### Calculated electron affinity and ionisation energy for films with (11-20) faces

The table lists electron affinity and ionisation energy for 17 films with (11-20) faces, calculated with PBE in SIESTA. Structural relaxation was performed separately, with LDA.

| crystal | crystal structure | film | electron affinity (eV) | ionisation energy (eV) |
|---|---|---|---|---|
| ZnCdSe2(11-20) | P3m1 | 4.1 Å | 3.2 | 6.0 |
| ScZnAlO4(11-20) | R3m | 8.0 Å | 2.3 | 5.7 |
| MgCdTe2(11-20) | P3m1 | 6.8 Å | 3.0 | 5.6 |
| Ga3As2N(11-20) | P3m1 | 3.7 Å | 3.2 | 5.4 |
| Ga2AsP(11-20) | R3m | 3.9 Å | 3.5 | 5.2 |
| AlGa4As3P2(11-20) | R3m | 5.9 Å | 4.8 | 5.1 |
| ZnHgTeSe(11-20) | R3m | 6.4 Å | 3.5 | 5.1 |
| InAs(11-20) | wurtzite | 8.5 Å | 3.7 | 5.0 |
| YCoO3(11-20) | R-3c | 10.6 Å | 4.8 | 4.9 |
| Zr2HfS6(11-20) | P-3m1 | 4.7 Å | 4.8 | 4.9 |
| Si3Ge(11-20) | P3m1 | 9.6 Å, H-capped | 3.3 | 4.6 |
| Si2Ge5C(11-20) | P3m1 | 3.8 Å | 4.2 | 4.6 |
| Li3Sb(11-20) | P6_3/mmc | 6.8 Å | 3.1 | 3.9 |
| LaYO3(11-20) | P-3m1 | 5.6 Å | 0.8 | 3.5 |
| NaNbSeS(11-20) | P-6m2 | 8.5 Å | 3.3 | 3.4 |
| BaCuP(11-20) | P6_3/mmc | 8.2 Å | 2.1 | 2.4 |
| Y3C2Br(11-20) | P-3m1 | 7.2 Å | 1.4 | 2.0 |

Of all entries, ZnCdSe2(11-20) has the highest ionisation energy, 6.0 eV, and Y3C2Br(11-20) the lowest, 2.0 eV. The values of ionisation energy and electron affinity in the table are not related in a clear way. The 3 crystals that contain yttrium have a mean ionisation energy of 3.5 eV. The others have a mean of 4.8 eV.